**Mean nearest-neighbour distance and Poisson's ratio of crystals of space group P4/mmm**

Listed are 9 crystals of space group P4/mmm with their mean nearest-neighbour distance and Poisson's ratio, as calculated with PBEsol in VASP.

```
crystal    mean nearest-neighbour distance (Å)  Poisson's ratio
CsNaCl2                                  3.244           0.2984
Y3Zn2Au                                  3.042           0.2899
CaSnSe2                                  2.959           0.2719
AgPd                                     2.783           0.3554
Ti2Al5W                                  2.740           0.2728
Rb2Hf2O5                                 2.211           0.2956
RbLaSn2O6                                2.194           0.2552
SrCaTi2O6                                2.094           0.2498
Sc2AlBN4                                 1.970           0.2071
```

A higher Poisson's ratio tends to go with a larger mean nearest-neighbour distance. Although the Poisson's ratio of Rb2Hf2O5 is higher than that of CaSnSe2 (0.2956 against 0.2719), its mean nearest-neighbour distance is smaller (2.211 Å against 2.959 Å). AgPd and Y3Zn2Au also depart from the tendency: AgPd has the higher Poisson's ratio (0.3554 against 0.2899), yet its mean nearest-neighbour distance is smaller (2.783 Å against 3.042 Å). The Poisson's ratio of Y3Zn2Au (0.2899) is close to that of Rb2Hf2O5 (0.2956), while the mean nearest-neighbour distance is 3.042 Å and 2.211 Å respectively.